What this table holds is the transverse speed of sound, volume per atom, minimum optical phonon frequency and density of 17 crystals that contain cobalt. None of it is measured: every value comes from PET-OMat-S calculations run in UPET.

| crystal | structure | transverse speed of sound (km/s) | volume per atom (Å³) | min. optical phonon at Γ (cm⁻¹) | density (g/cm³) |
|---|---|---|---|---|---|
| CoPtB2 | I-4m2 | 1.85 | 9.41 | 45.04 | 12.2 |
| Co5Ni3SiGe3 | P3m1 | 1.93 | 11.52 | 66.84 | 8.6 |
| CoPd3Ge2 | Amm2 | 1.96 | 15.15 | 62.28 | 9.6 |
| Fe3CoAg4Pt4 | Pmm2 | 2.05 | 15.17 | 51.45 | 13.1 |
| Co2CuAg | P2/m | 2.44 | 12.92 | 71.96 | 9.3 |
| Fe2Co4Ni | C2/m | 2.63 | 11.10 | 115.83 | 8.7 |
| Co4SiGe3 | Pm | 2.74 | 12.90 | 103.18 | 7.7 |
| Fe2CoNi2Pd3 | Amm2 | 2.81 | 12.92 | 95.36 | 9.8 |
| Al4CoAs4Se | R3m | 2.82 | 23.06 | 44.03 | 3.9 |
| Fe2Co3Cu3 | P-4m2 | 2.82 | 11.41 | 138.79 | 8.7 |
| Co3Ir2 | Immm | 2.85 | 12.51 | 115.26 | 14.9 |
| FeCo2Ni | Pmmm | 2.85 | 11.05 | 120.05 | 8.7 |
| FeCo3 | C2/m | 2.94 | 11.08 | 125.34 | 8.7 |
| Co3Cu | Cmmm | 2.99 | 11.09 | 97.26 | 9.0 |
| Fe5Co2 | C2/m | 3.20 | 11.45 | 118.09 | 8.2 |
| CoNi2PdB4 | Pm | 3.42 | 8.63 | 147.14 | 7.8 |
| AlFeCo2 | P4/mmm | 3.71 | 11.55 | 157.10 | 7.2 |

There is a tendency here: where the minimum optical phonon frequency is higher, the transverse speed of sound is usually higher too. Compare Co2CuAg with Al4CoAs4Se. The minimum optical phonon frequency is higher for Co2CuAg (71.96 cm⁻¹ against 44.03 cm⁻¹), but the transverse speed of sound of Co2CuAg is lower (2.44 km/s against 2.82 km/s). We see the same kind of exception again with Fe2Co3Cu3 and Co3Cu. Here Fe2Co3Cu3 has the higher minimum optical phonon frequency, 138.79 cm⁻¹ against 97.26 cm⁻¹ for Co3Cu, so you might expect its transverse speed of sound to follow, but the transverse speed of sound of Fe2Co3Cu3 is lower, at 2.82 km/s compared with 2.99 km/s. If you run down the column, AlFeCo2 has the highest transverse speed of sound at 3.71 km/s, and CoPtB2 has the lowest at 1.85 km/s. The mean transverse speed of sound is 2.21 km/s for the 3 crystals that contain germanium and 2.81 km/s for all the rest.